# Calculated mean nearest-neighbour distance, density of states near the Fermi level and maximum atomic spin moment of films with (0001) faces

Below are 8 films with (0001) faces. Their mean nearest-neighbour distance, density of states near the Fermi level and maximum atomic spin moment were calculated using PBE as implemented in Quantum ESPRESSO 7.5.

```
crystal	crystal structure	film	mean nearest-neighbour distance (Å)	DOS within 0.2 eV of the Fermi level (states/eV per atom)	max. spin moment of an atom (μB)
Mg2MnAu(0001)	–	8 Å, Mn at the surface	2.71	0.507	4.08
FeCo2(0001)	CdI2 type	12.3 Å	2.49	1.253	2.56
Co(0001)	hcp	6.0 Å	2.45	1.194	1.82
MgCoCu(0001)	–	13 Å, Mg at the surface	2.52	0.713	1.63
Ti9In2Sn(0001)	–	7 Å, In at the surface	2.88	1.231	0.78
Ti9SnPb2(0001)	–	7 Å, Pb at the surface	2.87	1.306	0.75
NiRhIr(0001)	–	13 Å, Rh at the surface	2.57	1.458	0.70
NiPdIr(0001)	–	13 Å, Pd at the surface	2.59	1.467	0.55
```

The maximum atomic spin moment generally runs against the density of states near the Fermi level: where one is higher, the other is usually smaller. Not every pair fits. FeCo2(0001) has a density of states near the Fermi level of 1.253 states/eV per atom and MgCoCu(0001) one of 0.713 states/eV per atom, yet the maximum atomic spin moment of FeCo2(0001) (2.56 μB) is larger than that of MgCoCu(0001) (1.63 μB). At the top end, Mg2MnAu(0001) reaches a maximum atomic spin moment of 4.08 μB, and at the bottom end NiPdIr(0001) has 0.55 μB.